## Computed values of effective hole mass, mean nearest-neighbour distance and minimum direct gap for crystals that contain aluminium

Calculations with PBE in VASP yield the effective hole mass, mean nearest-neighbour distance and minimum direct gap of 12 crystals that contain aluminium, which the table collects.

| crystal | structure | hole mass (mₑ) | mean nearest-neighbour distance (Å) | minimum direct gap (eV) |
|---|---|---|---|---|
| LuYAl2O6 | Pmma | 0.996 | 1.96 | 4.5 |
| Y3Al2GaO9 | P-3m1 | 0.762 | 2.02 | 3.1 |
| Na2ZrAlBO6 | R3m | 1.846 | 1.78 | 3.0 |
| ScAl2InO6 | P-3m1 | 1.598 | 1.94 | 3.0 |
| Al2Ga2GeO8 | C2/m | 3.550 | 1.82 | 2.8 |
| NbAlO4 | P2_1/c | 1.573 | 1.94 | 2.2 |
| AlGa4P5 | I-4 | 0.231 | 2.38 | 1.9 |
| AlBSbP | R3m | 0.240 | 2.16 | 1.4 |
| Al3In3AsP5 | Pmm2 | 0.259 | 2.45 | 1.2 |
| AlIn2P3 | I-4m2 | 0.203 | 2.49 | 1.2 |
| AlGa2In3P6 | P3m1 | 0.224 | 2.45 | 0.5 |
| Al3BAs4 | Cm | 0.197 | 2.30 | 0.3 |

In most cases, where the effective hole mass is larger, the mean nearest-neighbour distance is smaller. Al3In3AsP5 and Al3BAs4 go against this tendency: Al3In3AsP5 has the larger effective hole mass of the two (0.259 mₑ against 0.197 mₑ), yet its mean nearest-neighbour distance, 2.45 Å, is larger than that of Al3BAs4, 2.30 Å.